**A table of volume per atom, c-axis product of resistivity and mean free path and Drude plasma energy for crystals that contain molybdenum**

Below you will find 9 crystals that contain molybdenum, together with their volume per atom, c-axis product of resistivity and mean free path and Drude plasma energy. These numbers were calculated using VASP 6.6.1 and PBE. Unlike the other columns, the mean atomic mass is simply worked out from the formula of each crystal.

```
crystal,volume per atom (Å³),c-axis product of resistivity and mean free path (×10⁻¹⁶ Ω m²),Drude plasma energy (eV),mean atomic mass (u)
W2Mo (P-3m1),16.05,7.37,7.746,155
W2Mo (I4/mmm),16.05,7.75,7.569,155
W4Mo (I4/m),16.09,8.32,7.267,166
WMo (P4/nmm),15.98,8.21,7.264,140
TaMoN (P3m1),13.03,6.05,6.497,97
RuMo (P3m1),14.85,14.29,6.202,99
Ta2MoN3 (P-62m),11.35,7.57,4.218,83
TiMoN (I-4m2),12.06,17.08,2.932,53
ZrNiMoSi2 (I-4m2),15.42,11.72,2.873,60
```

The mean atomic mass and the Drude plasma energy tend to rise together in this table, although not without exception. Compare W4Mo with W2Mo (P-3m1). Although W4Mo has the higher mean atomic mass of the two (166 u and 155 u), its Drude plasma energy of 7.267 eV is lower than the 7.746 eV of W2Mo (P-3m1).